# Computed effective electron mass and band gap for crystals of four elements

We ran PBEsol in FLEUR on 14 crystals of four elements. What came out is the effective electron mass and band gap you see in the table. Before these runs, the structures had already been relaxed, using HSE06. These results say nothing about whether the crystals can be made. Some of them have only been proposed on paper.

```
crystal     structure  electron mass (mₑ)  band gap (eV)
BeCdSi2As4        I-4               0.246           1.07
ScTaSn2O6       Fm-3m               0.244           1.78
Lu2ScAlO6        C2/m               0.533           3.83
Ga2CuPS2        I-4m2               0.111           0.36
LuMgNO         P4/mmm               0.185           0.81
AlCdPS            R3m               0.165           1.70
Mg5HgSe2S4       P3m1               0.206           1.19
Nb2Co2SiGe      P-4m2               0.226           0.91
LaYGa2O6          R32               0.504           3.85
Lu2CdSiO6         R-3               0.379           3.08
ScCdPS            R3m               0.249           1.70
La2ScAlO6        C2/m               0.938           3.96
K2TaNbO6          R3m               0.544           2.21
YMgNO          P4/mmm               0.246           0.99
```

Which crystal has the largest effective electron mass? That's La2ScAlO6, at 0.938 mₑ. The smallest belongs to Ga2CuPS2, at 0.111 mₑ. Now compare the effective electron mass with the band gap. A larger effective electron mass mostly comes with a larger band gap. The trend isn't perfect. Compare YMgNO with AlCdPS. Effective electron mass: 0.246 mₑ and 0.165 mₑ. Band gap: 0.99 eV and 1.70 eV. So YMgNO has the larger effective electron mass, but its band gap is smaller.